# Crystals of space group P3m1 that contain gold and their computed density of states near the Fermi level, volume per atom and density

For 10 crystals of space group P3m1 that contain gold I ran PBE calculations in Quantum ESPRESSO. The table shows the resulting density of states near the Fermi level, volume per atom and density. The mean atomic mass in the table is taken from the formula and is not a calculation result.

```
crystal     DOS within 0.2 eV of the Fermi level (states/eV per atom)  mean atomic mass (u)  volume per atom (Å³)  density (g/cm³)
Au7SiGe                                                          0.32                 164.4                 17.99            15.18
InAu                                                             0.41                 155.9                 24.13            10.73
NiAuSnBi                                                         0.51                 145.8                 21.73            11.15
InAgAuPd                                                         0.35                 131.5                 18.57            11.76
GaAuTe2                                                          0.32                 130.5                 32.18             6.73
InNiAuSn                                                         0.53                 122.3                 20.16            10.07
CoCu2AuSn4                                                       0.44                 107.2                 19.61             9.08
CoCuAu                                                           0.92                 106.5                 13.97            12.66
GaAuSe2                                                          0.24                 106.2                 26.67             6.60
GaAuS2                                                           0.16                  82.7                 22.29             6.16
```

I see a tendency for a higher density to come with a smaller volume per atom, with a few entries that don't follow it. I'd point to InAu and CoCu2AuSn4 as one exception. The density is 10.73 g/cm³ for InAu and 9.08 g/cm³ for CoCu2AuSn4, while the volume per atom is 24.13 Å³ for InAu and 19.61 Å³ for CoCu2AuSn4, so the volume per atom of InAu is larger despite its higher density. InAu takes up more room per atom than CoCu2AuSn4, yet it is denser. The reason is that its atoms average 155.9 u, while those of CoCu2AuSn4 average 107.2 u. I get a mean volume per atom of 27.05 Å³ for the 3 crystals that contain gallium and 19.45 Å³ for all others.